Values of lattice parameter a, density and formation energy for 7 crystals of space group P4/nmm that contain lead are given below. They were computed with SevenNet using SevenNet-0. The mean atomic mass is not a calculated result. It follows from the chemical formula.

\begin{tabular}{lrrrr}
\hline
crystal & a (Å) & density (g/cm³) & formation energy (eV/atom) & mean atomic mass (u) \\
\hline
BaMg2Pb2 & 5.0959 & 6.38 & -0.3713 & 120 \\
NiPdPb & 4.0388 & 11.70 & -0.0430 & 124 \\
TiMnCo4Pb2 & 4.3369 & 10.74 & 0.0880 & 94 \\
CaTiBePb2 & 4.4552 & 7.30 & 0.0032 & 102 \\
AgPbOF & 3.8793 & 8.93 & -0.9538 & 88 \\
CuPbOF & 3.7797 & 8.80 & -1.0532 & 76 \\
CaTi2Pb2 & 4.5555 & 6.89 & 0.1175 & 110 \\
\hline
\end{tabular}

Lattice parameter a: maximum 5.0959 Å for BaMg2Pb2, minimum 3.7797 Å for CuPbOF. The data show a general tendency for density to fall as lattice parameter a rises. One exception: lattice parameter a is 4.0388 Å for NiPdPb and 3.7797 Å for CuPbOF, while density is 11.70 g/cm³ for NiPdPb and 8.80 g/cm³ for CuPbOF, so the density of NiPdPb is higher despite its larger lattice parameter a.